### Computed values of Debye temperature and Poisson's ratio for crystals that contain tellurium

The table below lists the Debye temperature and Poisson's ratio of 11 crystals that contain tellurium, as calculated with SevenNet-l3i5 in SevenNet 0.13.0. Unlike the other columns, the mean atomic mass is obtained from the formula alone and was not calculated.

| crystal | structure | elastic Debye temperature (K) | mean atomic mass (u) | Poisson's ratio |
|---|---|---|---|---|
| Zn3TeO6 | R3 | 358.8 | 42.0 | 0.38 |
| Al3GaTe3Se | Immm | 271.3 | 76.6 | 0.22 |
| Sc2Ge3Te3Se3 | C2/m | 241.1 | 84.3 | 0.26 |
| Zn2SnTeSe2 | P-3m1 | 201.6 | 89.2 | 0.34 |
| Ga3In3TeSe5 | Pm | 203.8 | 89.7 | 0.29 |
| LiInTe2 | R-3m | 165.9 | 94.2 | 0.32 |
| Cd5Te2SeS2 | R3m | 173.1 | 96.0 | 0.35 |
| MnCdTe2 | P4/mmm | 205.0 | 105.6 | 0.31 |
| MgZnCd3Te5 | Cm | 163.5 | 106.5 | 0.34 |
| ZnCd2Te3 | I-4m2 | 165.3 | 112.2 | 0.33 |
| ZnCd2Hg3Te3Se3 | Cm | 142.4 | 126.0 | 0.36 |

The Debye temperature ranges from 142.4 K for ZnCd2Hg3Te3Se3 to 358.8 K for Zn3TeO6. If the crystals are compared pairwise, the one with the higher Debye temperature mostly has the lower mean atomic mass.

The trend does not hold for MnCdTe2 and Zn2SnTeSe2: although MnCdTe2 has the higher Debye temperature of the two (205.0 K against 201.6 K), its mean atomic mass of 105.6 u is higher than the 89.2 u of Zn2SnTeSe2. If the crystals that contain cadmium are taken separately, 5 in number, their mean Debye temperature is found to be 169.9 K, compared with 240.4 K for the remainder.